## Calculated distance to the site's neighbours, substitution energy and change in volume per atom of tellurium-doped crystals

The table lists distance to the site's neighbours, substitution energy and change in volume per atom for 12 tellurium-doped crystals. All values were calculated with r2SCAN+D3(BJ) in the unnamed plane-wave code.

```json
[
  {"crystal": "BiI", "crystal structure": "C2/m", "defect": "Te-doped, cell of 24 atoms", "mean distance to neighbours (Å)": 2.963, "substitution energy (eV)": 1.2, "change in volume (%)": -1.975},
  {"crystal": "GeS2", "crystal structure": "P4_2/nmc", "defect": "Te-doped, cell of 24 atoms", "mean distance to neighbours (Å)": 2.543, "substitution energy (eV)": 1.0, "change in volume (%)": 3.611},
  {"crystal": "InSe", "crystal structure": "P6_3/mmc", "defect": "Te-doped, cell of 32 atoms", "mean distance to neighbours (Å)": 2.801, "substitution energy (eV)": 0.5, "change in volume (%)": 1.546},
  {"crystal": "TaS2", "crystal structure": "R-3m", "defect": "Te-doped, cell of 24 atoms", "mean distance to neighbours (Å)": 2.776, "substitution energy (eV)": 1.5, "change in volume (%)": 3.300},
  {"crystal": "V2Se", "crystal structure": "P4/nmm", "defect": "Te-doped, cell of 24 atoms", "mean distance to neighbours (Å)": 2.725, "substitution energy (eV)": 1.1, "change in volume (%)": 2.577},
  {"crystal": "SiS2", "crystal structure": "CdI2 type", "defect": "Te-doped, cell of 72 atoms", "mean distance to neighbours (Å)": 2.599, "substitution energy (eV)": 1.8, "change in volume (%)": 1.603},
  {"crystal": "SnSeS", "crystal structure": "P2/m", "defect": "Te-doped, cell of 24 atoms", "mean distance to neighbours (Å)": 2.866, "substitution energy (eV)": 0.6, "change in volume (%)": 2.002},
  {"crystal": "Bi4Se3", "crystal structure": "R-3m", "defect": "Te-doped, cell of 28 atoms", "mean distance to neighbours (Å)": 3.051, "substitution energy (eV)": 0.3, "change in volume (%)": 1.304},
  {"crystal": "TaSe2", "crystal structure": "P6_3/mmc", "defect": "Te-doped, cell of 36 atoms", "mean distance to neighbours (Å)": 2.774, "substitution energy (eV)": 0.9, "change in volume (%)": 0.872},
  {"crystal": "InSbS", "crystal structure": "C2/m", "defect": "Te-doped, cell of 36 atoms", "mean distance to neighbours (Å)": 2.857, "substitution energy (eV)": 0.7, "change in volume (%)": 1.804},
  {"crystal": "TiSe2", "crystal structure": "CdI2 type", "defect": "Te-doped, cell of 27 atoms", "mean distance to neighbours (Å)": 2.701, "substitution energy (eV)": 4.3, "change in volume (%)": 3.626},
  {"crystal": "Sb8Se3", "crystal structure": "R-3m", "defect": "Te-doped, cell of 33 atoms", "mean distance to neighbours (Å)": 3.008, "substitution energy (eV)": 0.2, "change in volume (%)": 1.110}
]
```

Most pairs of crystals follow one pattern. The one with the larger distance to the site's neighbours has the lower substitution energy. An exception is Te-doped BiI. It has a larger distance to the site's neighbours than Te-doped InSe (2.963 Å and 2.801 Å), yet a higher substitution energy (1.2 eV and 0.5 eV).

Te-doped TaS2 against Te-doped GeS2 is a further exception. For Te-doped TaS2 the distance to the site's neighbours is 2.776 Å, for Te-doped GeS2 it is 2.543 Å, so Te-doped TaS2 has the larger distance to the site's neighbours. The substitution energy of Te-doped TaS2 is 1.5 eV, which is higher than 1.0 eV. The substitution energy is highest for Te-doped TiSe2 (4.3 eV) and lowest for Te-doped Sb8Se3 (0.2 eV).